Calculated defect formation energy and maximum shift of a host atom of point defects in crystals that contain indium

Please find below the defect formation energy and maximum shift of a host atom of 7 point defects in crystals that contain indium, which I calculated with PBE in GPAW 26.7.0.

| crystal | crystal structure | defect | defect formation energy (eV) | max. shift of a host atom (Å) |
|---|---|---|---|---|
| ScAlInN3 | P3m1 | Al vacancy, cell of 23 atoms | 7.0 | 0.177 |
| InP | zinc blende | In-on-P antisite, cell of 32 atoms | 2.2 | 0.174 |
| In5CuO8 | F-43m | In vacancy (4-fold site), cell of 27 atoms | 5.4 | 0.141 |
| CaIn2As2 | P6_3/mmc | Li interstitial, cell of 31 atoms | 0.0 | 0.101 |
| GaInTeSe | – | Ga-on-Te antisite, sheet, cell of 36 atoms | 2.1 | 0.085 |
| Nb2InC | P6_3/mmc | In vacancy, cell of 31 atoms | 2.1 | 0.077 |
| In4As3P | R3m | P-on-As antisite (site 1 of 3), cell of 32 atoms | 0.0 | 0.076 |

Of the crystals in the table, the Al vacancy in ScAlInN3 has the largest maximum shift of a host atom, at 0.177 Å, and the P-on-As antisite in In4As3P has the smallest maximum shift of a host atom, at 0.076 Å. There is a general tendency for the defect formation energy to be higher where the maximum shift of a host atom is larger. For the Li interstitial in CaIn2As2 and the In vacancy in Nb2InC the tendency is reversed. The maximum shift of a host atom is 0.101 Å for the Li interstitial in CaIn2As2 and 0.077 Å for the In vacancy in Nb2InC, while the defect formation energy is 0.0 eV and 2.1 eV, so that the defect formation energy of the Li interstitial in CaIn2As2 is lower despite its larger maximum shift of a host atom. Although the maximum shift of a host atom of the Al vacancy in ScAlInN3 and that of the In-on-P antisite in InP are almost equal, at 0.177 Å and 0.174 Å, their defect formation energy differs clearly: 7.0 eV against 2.2 eV.

The defects are neutral, and their energies refer to atoms exchanged with the pure elements.